# Calculated volumes per atom of crystals that contain phosphorus

The table lists the volumes per atom of 16 crystals that contain phosphorus, calculated with PBE+D4 in CP2K. The mean atomic mass is not a calculated result but follows directly from the formula.

```
crystal                mean atomic mass (u)  volume per atom (Å³)
Ga2PN (P-4m2)                          46.1                15.541
LiPH2O2 (C2/m)                         12.0                12.438
Al3Ga4As6P (R3m)                       60.0                22.501
Mg2PCl (P-6m2)                         28.8                23.147
Ga4As3P (P3m1)                         66.8                22.235
Ba3BiP (P6_3/mmc)                     130.4                41.522
In5AsP4 (Imm2)                         77.3                26.367
AgP2 (P2_1/c)                          56.6                18.384
AlP (zinc blende)                      29.0                20.269
Li3PSe2S2 (Fmm2)                       34.2                20.608
Ca4Cd4As3PCl4 (P-6m2)                  63.0                28.213
Al2AsP (P3m1)                          40.0                21.520
P3N5 (Imm2)                            20.4                 9.232
Ba6Bi2PN (P-6m2)                      128.7                38.368
NaAg2PS4 (I-42m)                       49.7                21.897
SrZnPF (P4/nmm)                        50.7                18.161
```

In terms of volume per atom, Ba3BiP comes top with 41.522 Å³ and P3N5 bottom with 9.232 Å³. Crystals with a larger volume per atom generally have a higher mean atomic mass as well, though not without exception. Compare Mg2PCl and AgP2: the volume per atom is larger for Mg2PCl (23.147 Å³ as opposed to 18.384 Å³), yet the mean atomic mass of Mg2PCl is lower, at 28.8 u against 56.6 u.